# Minimum optical phonon frequency and lattice parameter a across crystals with the Heusler structure

We calculate the minimum optical phonon frequency and lattice parameter a of 13 crystals with the Heusler structure with optB88-vdW, running VASP, and collect the results in this table.

| crystal | min. optical phonon at Γ (cm⁻¹) | a (Å) |
|---|---|---|
| Mg2AuAs | 56.14 | 6.71 |
| Ba2AuAs | 59.68 | 7.96 |
| Sr2AuAs | 68.13 | 7.61 |
| Ca2AuAs | 72.15 | 7.22 |
| AlRu2Mo | 135.79 | 6.12 |
| TiNbAl2 | 141.77 | 6.41 |
| Al2CoPt | 156.27 | 5.97 |
| LiRh2As | 156.57 | 5.95 |
| TaNbW2 | 158.01 | 6.48 |
| TaW2Mo | 161.77 | 6.41 |
| TiNbMo2 | 175.58 | 6.39 |
| Al2CoNi | 188.07 | 5.74 |
| Li2TiAl | 228.04 | 6.18 |

- At 7.96 Å, the lattice parameter a of Ba2AuAs is the largest in the table. Al2CoNi sits at the other end with 5.74 Å.
- A higher minimum optical phonon frequency generally goes with a smaller lattice parameter a in this table.
- TaNbW2 and AlRu2Mo run against this tendency: TaNbW2 has the higher minimum optical phonon frequency (158.01 cm⁻¹ against 135.79 cm⁻¹), yet its lattice parameter a is larger (6.48 Å against 6.12 Å).
- The 4 crystals that contain gold have a mean lattice parameter a of 7.38 Å. The others average 6.18 Å.
- The lattice parameter a rises steadily as one element moves down its group: Mg2AuAs 6.71 Å, Ca2AuAs 7.22 Å, Sr2AuAs 7.61 Å, Ba2AuAs 7.96 Å.